Below are calculated maximum gap near the Fermi level and distance to the site's neighbours for 13 point defects in crystals that contain phosphorus. Method: PBE, program: VASP 6.6.1.

| crystal | crystal structure | defect | max. gap near the Fermi level (eV) | mean distance to neighbours (Å) |
|---|---|---|---|---|
| Al2AsP | R3m | Sn-doped, cell of 32 atoms | 1.052 | 2.6080 |
| Al2GaInP4 | Pm | Sn-doped, cell of 32 atoms | 1.240 | 2.5578 |
| AlGaIn2P4 | R3m | Cd-doped, cell of 32 atoms | 0.678 | 2.5572 |
| Ga2InAsP2 | I-4m2 | S-doped, cell of 30 atoms | 0.514 | 2.5063 |
| Li3PSe4 | I-42m | Zn-doped, cell of 32 atoms | 1.655 | 2.4915 |
| Ga3InP4 | P-43m | 6.25% Si | 0.862 | 2.4381 |
| Ga7AsP6 | Imm2 | Ge-doped, cell of 28 atoms | 0.763 | 2.4371 |
| Ga4As3P | Cm | 6.25% Si | 0.363 | 2.4163 |
| Ga5InP6 | P3m1 | 6.67% Zn | 1.038 | 2.3914 |
| AlInP2 | R3m | Zn-doped, cell of 28 atoms | 1.337 | 2.3803 |
| GaAlP2 | Cm | 12.5% Zn | 1.410 | 2.3772 |
| Ga3BP4 | R3m | 25% Si | 0.709 | 2.2805 |
| BP | wurtzite | As-doped, cell of 36 atoms | 1.081 | 2.0513 |

The largest distance to the site's neighbours belongs to Sn-doped Al2AsP (2.6080 Å), the smallest to As-doped BP (2.0513 Å). Sorting by distance to the site's neighbours tells little about maximum gap near the Fermi level. The two look unrelated in this set. S-doped Ga2InAsP2 and Zn-doped Li3PSe4 are close in distance to the site's neighbours, 2.5063 Å against 2.4915 Å. In maximum gap near the Fermi level they sit well apart, 0.514 eV against 1.655 eV.